For each of 11 point defects in crystals that contain arsenic the table gives distance to the site's neighbours and change in volume per atom from PET-MAD-S 1.6+D3(BJ) calculations run in UPET 0.3.1.

```
crystal	crystal structure	defect	mean distance to neighbours (Å)	change in volume (%)
AlInAs2	P-4m2	Ge-doped, cell of 32 atoms	2.4702	0.3
CsCd4As3	P4/mmm	Rb-doped, cell of 32 atoms	4.1124	-0.9
B6AsP5	Cm	6.67% Si	2.0146	0.4
Ga5InAs3P3	Cm	16.7% S	2.4917	0.5
As2Te3	C2/m	Mg-doped, cell of 30 atoms	2.9105	-0.1
Mg2AsBr	R3m	25% S	2.4888	-2.8
Ga7InAs8	Cm	Se-doped, cell of 32 atoms	2.5979	0.7
Ga5As3P2	R3m	N-doped, cell of 40 atoms	2.0891	-2.5
In3AsP2	Pmm2	S-doped, cell of 24 atoms	2.6446	-0.4
Al2In2AsN3	Pm	8.33% O	1.8167	0.6
AlInAsP	R3m	Zn-doped, −1.5% biaxial strain in the (0001) plane, cell of 28 atoms	2.3760	-1.0
```

The distance to the site's neighbours ranges from 1.8167 Å for Al2In2AsN3 with 8.33% O to 4.1124 Å for Rb-doped CsCd4As3. A plot of distance to the site's neighbours against change in volume per atom for these crystals would show scatter rather than a trend.